Single layers: electron affinity and band gap

The electron affinity and band gap listed here for 10 single layers are calculated values. We obtained them with MS2 in GPAW. The atomic positions and cell shapes were taken from a prior relaxation with PBE+D3(BJ).

```
crystal  electron affinity (eV)  band gap (eV)
CuAgF4                      7.1          0.193
ZrSe2                       5.2          0.646
HfS2                        5.2          1.462
MoS2                        4.3          1.770
GaSBr                       4.8          1.792
WS2                         3.9          1.972
SnS2                        5.1          1.974
GaS                         3.8          2.744
CdI2                        3.7          2.783
CdCl2                       3.8          4.466
```

The electron affinity and the band gap mostly move in opposite directions: a larger electron affinity usually comes with a smaller band gap. SnS2 and MoS2 go against this tendency. SnS2 has the larger electron affinity of the two (5.1 eV against 4.3 eV), yet its band gap (1.974 eV) is larger than that of MoS2 (1.770 eV).